**Table of films with (001) faces with ionisation energy and band gap**

For 8 films with (001) faces I calculated the ionisation energy and band gap with BLYP, using Quantum ESPRESSO, and collected the results in the table below. The crystal structures were relaxed beforehand with PBEsol, not with the method used for these values.

```
crystal        crystal structure                     film  ionisation energy (eV)  band gap (eV)
HfO2(001)                 P2_1/c                   10.3 Å                     6.9            3.8
ScInO3(001)                 C2/m                   13.1 Å                     6.3            2.8
SrS(001)                       –  15 Å, Sr at the surface                     4.3            2.5
ScAlN2(001)             I4_1/amd                    8.3 Å                     3.6            1.5
Sr3Pb2S5(001)                  –  15 Å, Pb at the surface                     4.4            1.4
Ta3N5(001)                  Cmcm                   15.4 Å                     4.5            1.2
Sr3Cd2S5(001)                  –  15 Å, Cd at the surface                     5.8            0.4
Sr3Zn2S5(001)                  –  15 Å, Zn at the surface                     6.3            0.2
```

In this table I can't see any clear relation between ionisation energy and band gap. If you sort by band gap, HfO2(001) comes out on top with 3.8 eV and Sr3Zn2S5(001) at the bottom with 0.2 eV.